Calculations with PBEsol in Quantum ESPRESSO 7.5 were carried out for 10 crystals of space group Pm-3m, and the resulting shear modulus and band gap are collected below.

| crystal | shear modulus (GPa) | band gap (eV) |
|---|---|---|
| Rb3KF4 | 15.20 | 5.6 |
| Cs3KF4 | 11.60 | 5.2 |
| Cs3NaF4 | 11.85 | 4.4 |
| Cs3LiF4 | 11.85 | 4.3 |
| Li4I3Br | 15.51 | 4.1 |
| K4HCl3 | 10.27 | 3.8 |
| Sr3PbTe4 | 21.17 | 1.3 |
| Cr4CN3 | 130.29 | 0.0 |
| Sc3GaPb | 37.48 | 0.0 |
| Mg3ZnSe4 | 42.56 | 0.0 |

- On the whole, the shear modulus is lower where the band gap is larger, although the tendency is not strict.
- One departure from this is found for Rb3KF4 compared with K4HCl3. The band gap is larger for Rb3KF4 (5.6 eV against 3.8 eV), but the shear modulus is higher (15.20 GPa against 10.27 GPa).
- The shear modulus is highest for Cr4CN3, with 130.29 GPa, and lowest for K4HCl3, with 10.27 GPa.